Using VASP with PBE+U, formation energy and volume per atom were computed for 13 crystals of four elements, and these values make up the table below. Mean atomic masses need no calculation of this kind, since they follow from the formula.

```
crystal       structure  mean atomic mass (u)  formation energy (eV/atom)  volume per atom (Å³)
InFeHg4O7      P6_3/mmc                    83                       -0.96                 15.84
EuMn2Fe2Ge2      Pmn2_1                    74                       -0.13                 15.80
BaYCo4O7         Cmc2_1                    44                       -2.12                 14.04
RbNiMo2O7          P2/c                    41                       -1.92                 14.28
V2CoAg2O7       P-42_1m                    41                       -1.65                 15.89
Sr3Ni2Ge4O14         C2                    39                       -2.27                 13.76
SrNi2Ge2O7         Cmcm                    39                       -2.04                 14.69
KNb2VO8            Pmmn                    34                       -2.77                 15.65
CaCr2Ga2O7         C2/c                    33                       -2.33                 14.45
Na2Mn3InO8         R-3m                    32                       -1.92                 12.30
Sr2MnB2O6        P2_1/c                    32                       -2.97                 13.68
MnAgP2O7           P2_1                    31                       -2.25                 12.82
KNa3Co4F12           Pm                    29                       -2.63                 12.73
```

Of all entries, V2CoAg2O7 shows the largest volume per atom (15.89 Å³), while Na2Mn3InO8 shows the smallest (12.30 Å³). As a rule, though not without exceptions, a larger volume per atom goes together with a higher mean atomic mass in this table. Compare KNb2VO8 with BaYCo4O7. With 15.65 Å³ against 14.04 Å³, KNb2VO8 has the larger volume per atom, and still its mean atomic mass is lower: 34 u against 44 u. We find a further exception in CaCr2Ga2O7 and Sr3Ni2Ge4O14. Although CaCr2Ga2O7 has the larger volume per atom of the two, 14.45 Å³ compared with 13.76 Å³, its mean atomic mass (33 u) is lower than that of Sr3Ni2Ge4O14 (39 u). Both EuMn2Fe2Ge2 and V2CoAg2O7 have close values of volume per atom (15.80 Å³ and 15.89 Å³), yet EuMn2Fe2Ge2 has a mean atomic mass of 74 u and V2CoAg2O7 one of 41 u.

Whether every one of these crystals can actually be made is not shown by such calculations. Some exist only on paper.